Using r2SCAN as implemented in GPAW, the maximum atomic spin moment and band gap of 9 crystals of space group R-3c that contain oxygen were calculated. The results are shown below. The mean atomic mass follows from the formula, so it is not a calculated result.

```
crystal  max. spin moment of an atom (μB)  band gap (eV)  mean atomic mass (u)
Fe2O3                               4.135            0.3                    32
FeCO3                               3.563            0.0                    23
Cr2O3                               2.665            2.6                    30
CoCO3                               2.644            1.4                    24
LaCrO3                              2.619            2.4                    48
V2O3                                1.849            0.0                    30
LaVO3                               1.762            0.0                    48
NiCO3                               1.707            3.0                    24
ScNiO3                              0.972            0.0                    30
```

The band gap does not follow the maximum atomic spin moment in any clear way here.